**Shortest interatomic distance, minimum direct gap and volume per atom, computed for crystals with the fluorite structure**

Unnamed-code calculations with r2SCAN supplied the shortest interatomic distance, minimum direct gap and volume per atom of the 7 crystals with the fluorite structure tabulated below.

```
crystal	shortest distance (Å)	minimum direct gap (eV)	volume per atom (Å³)
ZrS2	2.71	0.2	20.41
PbF2	2.56	5.1	17.30
CaF2	2.35	8.3	13.41
CeO2	2.35	2.3	13.40
TeO2	2.31	2.9	12.66
ZrO2	2.20	4.3	10.98
HfO2	2.19	4.3	10.79
```

In most cases, a crystal whose shortest interatomic distance is larger also has a larger volume per atom. In this set the volume per atom is largest for ZrS2 (20.41 Å³) and smallest for HfO2 (10.79 Å³).